The table lists the calculated volume per atom and density of 10 crystals that contain hafnium, obtained with PBEsol in GPAW. The mean atomic mass follows from the formula and is not a calculated result.

| crystal | structure | volume per atom (Å³) | mean atomic mass (u) | density (g/cm³) |
|---|---|---|---|---|
| Ca3Zr2HfO9 | Cmmm | 13.67 | 42 | 5.064 |
| Zr2HfTiSi8 | Amm2 | 15.67 | 53 | 5.595 |
| Zr2HfNbO8 | I-42m | 10.88 | 48 | 7.398 |
| HfVO4 | P-4m2 | 10.04 | 49 | 8.090 |
| Hf3NbO8 | P-4m2 | 10.75 | 63 | 9.736 |
| ZrHfN2 | P6_3/mmc | 11.61 | 74 | 10.645 |
| ZrHfPt2Ge2 | P-4m2 | 19.10 | 134 | 11.669 |
| Hf4Sn3 | P6/mmm | 21.49 | 153 | 11.810 |
| Hf2TaSiC2 | P3m1 | 13.70 | 98 | 11.923 |
| Hf6SiSnB | P-6 | 18.52 | 137 | 12.237 |

In general, the mean atomic mass is higher for crystals whose density is higher. Against this tendency, Zr2HfNbO8 has a higher density than Zr2HfTiSi8 (7.398 g/cm³ and 5.595 g/cm³) and still a lower mean atomic mass (48 u and 53 u). Since density is mean atomic mass over volume per atom, the larger volume per atom of Zr2HfTiSi8 (15.67 Å³, compared with 10.88 Å³ for Zr2HfNbO8) outweighs its heavier atoms and makes it less dense. The 4 crystals that contain oxygen have a mean density of 7.572 g/cm³, the others one of 10.646 g/cm³.